Computed maximum gap near the Fermi level and maximum atomic spin moment for point defects in crystals that contain nitrogen

With HSE03 in VASP 6.6.1, the maximum gap near the Fermi level and maximum atomic spin moment were calculated for 13 point defects in crystals that contain nitrogen. The table collects the results. All structures were first relaxed with PBE, and these relaxed structures were used here.

\begin{tabular}{lrrrr}
\hline
crystal & crystal structure & defect & max. gap near the Fermi level (eV) & max. spin moment of an atom (μB) \\
\hline
AlN & – & N vacancy, sheet, cell of 31 atoms & 3.29 & 0.028 \\
Ga3InN4 & P3m1 & N vacancy (site 1 of 4), cell of 31 atoms & 1.87 & 0.103 \\
AlBN2 & – & N vacancy (next to 2 B), sheet, cell of 31 atoms & 1.62 & 0.169 \\
ScAlN2 & P3m1 & S-doped, cell of 36 atoms & 3.22 & 0.182 \\
ZnSiN2 & R3m & C-doped, cell of 28 atoms & 0.78 & 0.250 \\
ScAl5N6 & R3 & C-doped, cell of 24 atoms & 3.32 & 0.281 \\
ScAl2N3 & P-3m1 & C-doped, cell of 36 atoms & 2.49 & 0.311 \\
BaSi6N8 & Imm2 & C-doped, cell of 30 atoms & 1.80 & 0.356 \\
Li4ZnH3N3 & Imm2 & 16.7\% C & 1.69 & 0.374 \\
Si5GeN8 & I-4 & Si vacancy (site 2 of 2), cell of 27 atoms & 2.42 & 0.512 \\
Si3N4 & I-43d & Si vacancy, cell of 27 atoms & 3.10 & 0.522 \\
Si3Ge3N8 & R3 & Si vacancy, cell of 27 atoms & 1.77 & 0.566 \\
Si2GeN4 & P2\_1/m & Si vacancy (site 1 of 2), cell of 27 atoms & 2.49 & 0.796 \\
\hline
\end{tabular}

The largest maximum gap near the Fermi level in the table belongs to C-doped ScAl5N6, at 3.32 eV, and the smallest to C-doped ZnSiN2, at 0.78 eV. No clear connection between maximum gap near the Fermi level and maximum atomic spin moment can be seen in these data.